**Notes on point defects in crystals that contain silicon: gap between filled and empty levels and maximum atomic spin moment**

Below you find the gap between filled and empty levels and maximum atomic spin moment for 6 point defects in crystals that contain silicon. The numbers are calculated values. We used PBEsol+D3(BJ) in VASP 6.6.1. The geometry of each crystal was relaxed earlier, using PBE.

| crystal | crystal structure | defect | gap between filled and empty levels (eV) | max. spin moment of an atom (μB) |
|---|---|---|---|---|
| Si5GeN8 | R-3m | Si vacancy (4-fold site), cell of 27 atoms | 0.000 | 0.00 |
| Mg2SiGeN4 | Pc | N vacancy (site 4 of 4), cell of 31 atoms | 0.231 | 0.14 |
| Si3GeO8 | P2/m | Bi-doped, cell of 48 atoms | 0.121 | 0.24 |
| Si3N4 | P6_3/m | C-doped, cell of 42 atoms | 0.733 | 0.35 |
| SiO2 | P4_12_12 | H interstitial, cell of 25 atoms | 3.289 | 0.36 |
| Si3GeSn2N8 | Pm | 6.25% C | 0.525 | 0.38 |

The largest gap between filled and empty levels belongs to the H interstitial in SiO2 (3.289 eV). The smallest gap between filled and empty levels belongs to the Si vacancy in Si5GeN8 (0.000 eV). Compare the maximum atomic spin moment with the gap between filled and empty levels. On the whole, a larger maximum atomic spin moment comes with a larger gap between filled and empty levels. Bi-doped Si3GeO8 and the N vacancy in Mg2SiGeN4 break the pattern. Bi-doped Si3GeO8 has the larger maximum atomic spin moment, at 0.24 μB against 0.14 μB. Its gap between filled and empty levels, 0.121 eV, is smaller than the 0.231 eV of the N vacancy in Mg2SiGeN4.